**On the change in volume per atom, distance to the site's neighbours and gap between filled and empty levels of lead-doped crystals**

The following table holds the change in volume per atom, distance to the site's neighbours and gap between filled and empty levels of 12 lead-doped crystals. Each value was obtained from an HSE06 calculation in the unnamed plane-wave code.

```
crystal     crystal structure                      defect  change in volume (%)  mean distance to neighbours (Å)  gap between filled and empty levels (eV)
CaTiGeO5                 C2/c  Pb-doped, cell of 32 atoms                   3.6                            2.012                                      3.61
SrTiO3                 I4/mcm  Pb-doped, cell of 40 atoms                   2.8                            2.093                                      3.50
ZnTe                 wurtzite  Pb-doped, cell of 36 atoms                   3.0                            3.054                                      1.51
CaSnO3                    R-3  Pb-doped, cell of 40 atoms                   0.9                            2.170                                      4.26
Al2Ru                    Fddd  Pb-doped, cell of 48 atoms                   1.7                            2.747                                      0.00
GaIn3Sb4                I-42m  Pb-doped, cell of 32 atoms                   2.6                            2.953                                      0.00
MgO                 rock salt  Pb-doped, cell of 54 atoms                   4.1                            2.336                                      3.94
GaInTe2                I4/mcm  Pb-doped, cell of 32 atoms                  −0.7                            3.535                                      0.00
Cu3AsS4                Pmn2_1  Pb-doped, cell of 32 atoms                   4.8                            2.810                                      0.00
MgO2                     Pa-3  Pb-doped, cell of 48 atoms                   4.2                            2.431                                      4.46
CdSiP2                  I-42d  Pb-doped, cell of 40 atoms                   1.5                            2.798                                      0.80
GaCd2AgTe4              I-42m  Pb-doped, cell of 32 atoms                   2.5                            2.980                                      0.00
```

For the 5 crystals that contain oxygen, the mean gap between filled and empty levels is 3.95 eV. It is 0.33 eV for all other crystals. The distance to the site's neighbours and the gap between filled and empty levels broadly run in opposite directions. Pb-doped ZnTe and Pb-doped Al2Ru form an exception. The distance to the site's neighbours of Pb-doped ZnTe (3.054 Å) is larger than that of Pb-doped Al2Ru (2.747 Å). Even so, the gap between filled and empty levels of Pb-doped ZnTe (1.51 eV) is larger than that of Pb-doped Al2Ru (0.00 eV). A further exception appears when Pb-doped MgO2 is compared with Pb-doped CaTiGeO5. Here Pb-doped MgO2 shows the larger distance to the site's neighbours (2.431 Å against 2.012 Å). Yet its gap between filled and empty levels of 4.46 eV is larger than the 3.61 eV found for Pb-doped CaTiGeO5.